### Calculated mean nearest-neighbour distance, formation energy, maximum zone-centre phonon frequency without LO shift and density of crystals that contain lead

The table below gives the mean nearest-neighbour distance, formation energy, maximum zone-centre phonon frequency without LO shift and density of 18 crystals that contain lead. I calculated all values with SevenNet-0 in SevenNet.

| crystal | structure | mean nearest-neighbour distance (Å) | formation energy (eV/atom) | max. phonon at Γ, no LO shift (cm⁻¹) | density (g/cm³) |
|---|---|---|---|---|---|
| BaHf2PbO6 | P4/mmm | 2.2578 | -3.00 | 730.21 | 9.1 |
| Hf3SnPb2O9 | P-3m1 | 2.2144 | -2.54 | 817.69 | 9.4 |
| Sc2ZrPbO6 | P4/mmm | 2.1532 | -2.54 | 835.58 | 6.2 |
| ZrHfPb2O6 | Fm-3m | 2.2549 | -2.50 | 806.25 | 8.9 |
| BaTa2Al2Pb3O12 | I4mm | 2.1148 | -2.42 | 903.60 | 8.9 |
| SrDyPbSbO6 | F-43m | 2.2099 | -2.28 | 775.76 | 7.6 |
| ZrSnPb2O6 | Cm | 2.1289 | -1.95 | 734.38 | 8.1 |
| HfPb4O6 | R-3c | 2.2714 | -1.63 | 569.39 | 10.0 |
| SrCaPb2O6 | P4/mmm | 2.3042 | -1.57 | 640.54 | 6.8 |
| SnPb3Te3Se | P4/mmm | 3.1651 | -0.43 | 112.28 | 7.4 |
| Sn4PbTe4Se | I4/mmm | 3.1393 | -0.37 | 117.35 | 6.5 |
| Sc4AgPb | P-6m2 | 2.9642 | -0.31 | 216.78 | 6.0 |
| ZnHg2PbTe4 | Pmm2 | 2.8160 | -0.29 | 155.60 | 6.6 |
| Zr4AlPb | P-6m2 | 2.9060 | -0.25 | 219.83 | 7.5 |
| Ga2AuPb2 | Aea2 | 2.8382 | -0.07 | 139.67 | 10.0 |
| SiGe4Pb3 | P3m1 | 2.6567 | 0.17 | 336.28 | 7.0 |
| CoHgPb4 | I422 | 3.0212 | 0.21 | 154.20 | 11.6 |
| Si3Sn2Pb2C3 | R3m | 2.3051 | 0.32 | 761.68 | 6.8 |

The table shows a general trend of lower maximum zone-centre phonon frequencies without LO shift in crystals with larger mean nearest-neighbour distances. Compared with ZrSnPb2O6, Hf3SnPb2O9 has a larger mean nearest-neighbour distance, 2.2144 Å against 2.1289 Å. Its maximum zone-centre phonon frequency without LO shift, however, is higher: 817.69 cm⁻¹ for Hf3SnPb2O9 and 734.38 cm⁻¹ for ZrSnPb2O6. Sc4AgPb and Ga2AuPb2 also depart from the tendency. Although the mean nearest-neighbour distance of Sc4AgPb is larger, at 2.9642 Å compared with 2.8382 Å for Ga2AuPb2, its maximum zone-centre phonon frequency without LO shift (216.78 cm⁻¹) is higher than that of Ga2AuPb2 (139.67 cm⁻¹). SnPb3Te3Se has the largest mean nearest-neighbour distance in the table, at 3.1651 Å, while BaTa2Al2Pb3O12 has the smallest, at 2.1148 Å.